Basal-plane lattice thermal conductivity at 300 K, bulk modulus, shear modulus and band gap, calculated for crystals that contain sulfur

The table lists the basal-plane lattice thermal conductivity at 300 K, bulk modulus, shear modulus and band gap of 6 crystals that contain sulfur, calculated with rev-vdW-DF2 in VASP 6.6.1.

```
crystal           basal-plane lattice thermal conductivity at 300 K (W/(m K))  bulk modulus (GPa)  shear modulus (GPa)  band gap (eV)
InS (R-3m)                                                               12.6                29.3                15.03          0.588
GaS (R-3m)                                                               27.8                34.0                22.50          1.379
ZrS2 (CdI2 type)                                                         16.2                37.5                26.09          0.740
HfS2 (CdI2 type)                                                         17.0                38.7                27.48          0.911
MoS2 (P6_3/mmc)                                                          87.9                57.8                40.54          0.845
WS2 (P6_3/mmc)                                                          186.2                59.7                43.59          0.966
```

The highest basal-plane lattice thermal conductivity at 300 K belongs to WS2 and the lowest basal-plane lattice thermal conductivity at 300 K to InS. Where the basal-plane lattice thermal conductivity at 300 K is higher, the bulk modulus is mostly higher too. Compare GaS with ZrS2: the basal-plane lattice thermal conductivity at 300 K is 27.8 W/(m K) against 16.2 W/(m K), so higher for GaS, while the bulk modulus of GaS is lower, 34.0 GPa against 37.5 GPa.